**Crystals that contain iron: maximum atomic spin moment and Fermi velocity**

This table lists maximum atomic spin moment and Fermi velocity for 8 crystals that contain iron. All values were calculated with r2SCAN in VASP. Before these calculations, all structures had been relaxed with PBE.

\begin{tabular}{lrrr}
\hline
crystal & structure & max. spin moment of an atom (μB) & mean Fermi velocity (×10⁵ m/s) \\
\hline
MnFePt2 & Pmmm & 3.947 & 5.1 \\
MnFe2Ni & P2/m & 3.309 & 3.0 \\
FeNiIr2 & P4/mmm & 3.231 & 3.6 \\
FeCoNi2 & I-4m2 & 2.981 & 2.9 \\
Fe2Ni & I4/mmm & 2.845 & 4.2 \\
FeCo3 & Pmm2 & 2.822 & 2.4 \\
Fe2Co & Fmmm & 2.762 & 5.4 \\
FePdB2 & Amm2 & 2.026 & 3.6 \\
\hline
\end{tabular}

No clear trend links Fermi velocity and maximum atomic spin moment in these data. The Fermi velocity ranges from 2.4 ×10⁵ m/s for FeCo3 to 5.4 ×10⁵ m/s for Fe2Co.